## Numerical results for crystals that contain oxygen: maximum atomic orbital moment and net spin moment per atom

For 9 crystals that contain oxygen, the maximum atomic orbital moment and net spin moment per atom were calculated with r2SCAN+SOC, using VASP, and are listed below. The geometries had been relaxed with r2SCAN before the present calculations. The mean atomic mass follows from the chemical formula and is not a result of the calculations.

\begin{tabular}{lrrrr}
\hline
crystal & structure & max. orbital moment of an atom (μB) & mean atomic mass (u) & net moment per atom (μB) \\
\hline
IrWO4 & I4\_1md & 0.145 & 73 & 0.16 \\
Ca2LiRuO6 & I4/m & 0.082 & 28 & 0.10 \\
Ba2TaFeO6 & P4/mmm & 0.035 & 61 & 0.47 \\
VO & P-62m & 0.034 & 33 & 0.51 \\
VO2 & Pbcn & 0.028 & 28 & 0.33 \\
CdCoO2 & P4/mmm & 0.027 & 51 & 0.75 \\
VO2 & P4\_2/mnm & 0.022 & 28 & 0.33 \\
TaFePb2O6 & Pmm2 & 0.013 & 75 & 0.50 \\
CaMnO2 & P4/mmm & 0.000 & 32 & 1.25 \\
\hline
\end{tabular}

In most cases, a larger maximum atomic orbital moment goes with a smaller net spin moment per atom. VO and VO2 (P4_2/mnm) depart from this tendency. The maximum atomic orbital moment of VO is larger (0.034 μB against 0.022 μB), but its net spin moment per atom is larger (0.51 μB against 0.33 μB). The net spin moment per atom is largest for CaMnO2, at 1.25 μB, and smallest for Ca2LiRuO6, at 0.10 μB.